**Calculated density and effective electron mass of crystals that contain tin**

Table 1 lists the density and effective electron mass of 10 crystals that contain tin, calculated at the LDA level with SIESTA. Not all of these crystals are necessarily accessible, since calculations of this kind do not address whether they can be made, and some exist only on paper.

```
crystal             density (g/cm³)  electron mass (mₑ)
HfSnPb2O6 (P4/mmm)             9.92                 0.3
Ba4SnPbO8 (Cmmm)               7.15                 0.4
TaSn2SbO6 (Pmm2)               7.02                 0.5
SnSiO4 (Cmmm)                  5.92                 0.3
MgZnSn4O10 (Amm2)              5.76                 0.2
Si2Ge3SnN8 (P1)                5.34                 0.3
Mg2GeSnN4 (Pc)                 4.81                 0.2
Mg4SiGe2SnN8 (P1)              4.38                 0.3
Zn2SiSnP4 (I-4)                4.14                 0.4
K2SnO3 (Pnma)                  4.10                 0.4
```

At 9.92 g/cm³, the density of HfSnPb2O6 is the highest in the table. That of K2SnO3, 4.10 g/cm³, is the lowest. The effective electron mass and the density do not appear to be related in any systematic way here.